# The longitudinal speed of sound, electronic permittivity and minimum direct gap of crystals that contain oxygen

This table brings together 13 crystals that contain oxygen and their longitudinal speed of sound, electronic permittivity and minimum direct gap. The numbers come from PBEsol calculations run in the unnamed code.

```
crystal     structure  longitudinal speed of sound (km/s)  electronic relative permittivity  minimum direct gap (eV)
ScAuO2           R-3m                                 5.0                              7.73                      1.8
TaNbAg2O6         R-3                                 5.9                              7.68                      1.5
Sr3PbO4         Pm-3m                                 5.1                              6.12                      1.5
GaCuO2           R-3m                                 6.3                              6.04                      1.7
BaZr2PbO6       Fm-3m                                 6.3                              5.95                      3.1
MgTi2PbO6        Pmm2                                 4.2                              5.35                      2.9
LaNbO4           C2/c                                 5.7                              4.93                      3.8
Hf2SiSnO8        Immm                                 6.7                              4.55                      2.0
HfSiSn2O8        Cmmm                                 7.1                              4.47                      2.2
GeO2           rutile                                 8.1                              4.47                      1.6
ScGaSiGeO7         P1                                 7.3                              3.74                      3.9
Al2Ga2GeO8       C2/m                                 7.7                              3.59                      3.1
CaCdSi2O6        C2/c                                 6.0                              3.29                      3.8
```

If you sort the crystals by longitudinal speed of sound, the electronic permittivity generally falls as you go, if not at every single step. Not all crystals follow this pattern. The longitudinal speed of sound is higher for TaNbAg2O6 (5.9 km/s) than for MgTi2PbO6 (4.2 km/s), whereas the electronic permittivity of TaNbAg2O6 (7.68) is higher than that of MgTi2PbO6 (5.35). On average, the longitudinal speed of sound is 7.7 km/s for the 3 crystals that contain germanium and 5.8 km/s for the rest. No crystal here goes above the longitudinal speed of sound of GeO2, which is 8.1 km/s, or below that of MgTi2PbO6, which is 4.2 km/s.